The surface energy and mean nearest-neighbour distance given here for 11 films with (110) faces came from MEAM calculations run in LAMMPS 22 Jul 2025.

```
crystal	crystal structure	film	surface energy (J/m²)	mean nearest-neighbour distance (Å)
Fe(110)	bcc	8.0 Å	2.3	2.455
AlN(110)	rock salt	8.6 Å	2.7	1.986
NiPt(110)	P4/mmm	15.4 Å	2.2	2.603
Cu3Pt(110)	Pmmm	8.7 Å	1.4	2.522
AlPt(110)	CsCl type	15.3 Å	1.9	2.622
Pt(110)	fcc	7.0 Å	2.1	2.633
CoPd(110)	Pmmm	8.5 Å	1.7	2.535
TiN(110)	rock salt	4.5 Å	2.6	2.088
CuPt(110)	P4/mmm	5.9 Å	2.0	2.623
Cr(110)	bcc	10.1 Å	2.3	2.431
Fe3Co2Ni(110)	P4/mmm	8.1 Å	2.2	2.430
```

A larger mean nearest-neighbour distance tended to go with a lower surface energy in this table. Pt(110) and Cu3Pt(110) did not fit this. The mean nearest-neighbour distance of Pt(110) was larger (2.633 Å against 2.522 Å), but its surface energy, 2.1 J/m², was higher than the 1.4 J/m² of Cu3Pt(110). The mean nearest-neighbour distance ranged from 1.986 Å for AlN(110) to 2.633 Å for Pt(110).